Table of volume per atom, Young's modulus and bulk modulus, crystals that contain boron

For 7 crystals that contain boron, the volume per atom, Young's modulus and bulk modulus were calculated with MACE-MPA-0 using MACE. The results are collected in the following table.

| crystal | structure | volume per atom (Å³) | Young's modulus (GPa) | bulk modulus (GPa) |
|---|---|---|---|---|
| LaSc3B | Pm-3m | 22.619 | 87.71 | 54.15 |
| Ga3BAs4 | P-43m | 21.110 | 94.58 | 72.06 |
| Al3B2Sb2As3 | R3m | 21.572 | 82.93 | 77.98 |
| InB3O6 | C2 | 12.476 | 49.16 | 86.46 |
| AlGa2B3P3N3 | P31m | 12.069 | 161.67 | 110.90 |
| NdB6 | Pm-3m | 10.265 | 236.24 | 199.98 |
| CrWMo2B16 | P-1 | 8.351 | 513.26 | 281.07 |

On the whole, the volume per atom is smaller where the Young's modulus is higher, though the tendency is not strict. Comparing LaSc3B with InB3O6 gives a counterexample. The Young's modulus is higher for LaSc3B (87.71 GPa against 49.16 GPa), while the volume per atom is larger (22.619 Å³ against 12.476 Å³).